The table below lists the density of states near the Fermi level and work function of 12 films that contain lithium. I calculated all values with PBE in Quantum ESPRESSO.

<table>
<tr><th>crystal</th><th>crystal structure</th><th>film</th><th>DOS within 0.2 eV of the Fermi level (states/eV per atom)</th><th>work function (eV)</th></tr>
<tr><td>LiFeAs(100)</td><td>P4/nmm</td><td>7.6 Å</td><td>0.668</td><td>4.129</td></tr>
<tr><td>Li3Hg(110)</td><td>Fm-3m</td><td>6.9 Å</td><td>0.550</td><td>3.430</td></tr>
<tr><td>LiInCdNi(110)</td><td>F-43m</td><td>9.0 Å</td><td>0.436</td><td>4.097</td></tr>
<tr><td>LiPd2Sb(110)</td><td>Heusler</td><td>11.3 Å</td><td>0.424</td><td>4.212</td></tr>
<tr><td>Li9Al4(100)</td><td>P-1</td><td>13.0 Å</td><td>0.408</td><td>3.684</td></tr>
<tr><td>Li2Zn3Cu(111)</td><td>–</td><td>11 Å, Cu at the surface</td><td>0.380</td><td>4.300</td></tr>
<tr><td>LiAg(10-10)</td><td>NiAs type</td><td>12.7 Å</td><td>0.361</td><td>3.372</td></tr>
<tr><td>LiInAgGe(110)</td><td>–</td><td>9 Å, In at the surface</td><td>0.268</td><td>3.674</td></tr>
<tr><td>LiMgAgGe(110)</td><td>–</td><td>9 Å, Mg at the surface</td><td>0.218</td><td>3.682</td></tr>
<tr><td>KLi2Bi(0001)</td><td>–</td><td>8 Å, K at the surface</td><td>0.211</td><td>1.781</td></tr>
<tr><td>LiInO(110)</td><td>P4/mmm</td><td>6.4 Å</td><td>0.187</td><td>3.809</td></tr>
<tr><td>LiAg3Pd2H4(010)</td><td>Amm2</td><td>4.6 Å</td><td>0.139</td><td>4.503</td></tr>
</table>

The highest density of states near the Fermi level in the table belongs to LiFeAs(100) (0.668 states/eV per atom), the lowest to LiAg3Pd2H4(010) (0.139 states/eV per atom). Density of states near the Fermi level does not follow work function here in any way I can make out. Among the 4 crystals that contain silver, the density of states near the Fermi level averages 0.246 states/eV per atom. The remaining crystals average 0.408 states/eV per atom. With work function values of 4.129 eV and 4.097 eV, LiFeAs(100) and LiInCdNi(110) are hard to tell apart by work function. Their density of states near the Fermi level separates them clearly, 0.668 states/eV per atom against 0.436 states/eV per atom.